The table below collects the Fermi velocity and degree of spin polarisation near the Fermi level of 6 crystals of four elements, all of which were calculated with r2SCAN in VASP 6.6.1. The geometries were not relaxed anew here, but taken from an earlier relaxation with LDA.

```
crystal           mean Fermi velocity (×10⁵ m/s)  degree of spin polarisation (%)
FeCoNiPt (P4mm)                             3.90                             58.8
TaMnAlPt (F-43m)                            2.65                             67.4
NaTiSeS (Pmm2)                              0.89                             99.3
InCoCuPd (F-43m)                            7.41                             36.3
TaMnAlRu (F-43m)                            2.29                             96.4
EuSiCO (P3m1)                               1.76                             65.6
```

The degree of spin polarisation near the Fermi level and the Fermi velocity tend to run in opposite directions here: a higher degree of spin polarisation near the Fermi level usually goes together with a lower Fermi velocity. An exception can be seen in TaMnAlPt compared with EuSiCO, since TaMnAlPt has a higher degree of spin polarisation near the Fermi level (67.4 % as opposed to 65.6 %) but a higher Fermi velocity (2.65 ×10⁵ m/s as opposed to 1.76 ×10⁵ m/s). The highest degree of spin polarisation near the Fermi level in the table is found for NaTiSeS, namely 99.3 %, and the lowest for InCoCuPd, namely 36.3 %.